Computed volume per atom, density and effective hole mass across crystals of four elements

The volume per atom, density and effective hole mass of 11 crystals of four elements were computed in the unnamed code at the r2SCAN level and are listed here.

| crystal | volume per atom (Å³) | density (g/cm³) | hole mass (mₑ) |
|---|---|---|---|
| LiLuRhSb (F-43m) | 17.41 | 9.69 | 0.235 |
| Cd2BiSbO6 (R3) | 13.66 | 7.92 | 2.188 |
| TaNbH2O6 (R3) | 8.98 | 6.88 | 0.992 |
| SiGe2Sn3N8 (Cm) | 11.27 | 6.75 | 0.784 |
| K2BiSbO4 (C2) | 18.90 | 5.19 | 1.593 |
| Zr4Ti3SnO16 (Pmm2) | 11.89 | 5.14 | 2.685 |
| ScAlGa2O6 (C2/m) | 10.13 | 5.04 | 1.197 |
| GaIn2AsP2 (Cm) | 24.64 | 4.90 | 0.148 |
| AlInSbAs (P3m1) | 28.89 | 4.86 | 0.135 |
| SrSc2ZrO6 (P4/mmm) | 12.59 | 4.81 | 0.993 |
| CaZrAl2O6 (R32) | 9.82 | 4.76 | 1.012 |

In this table, the density and the effective hole mass show no clear relation.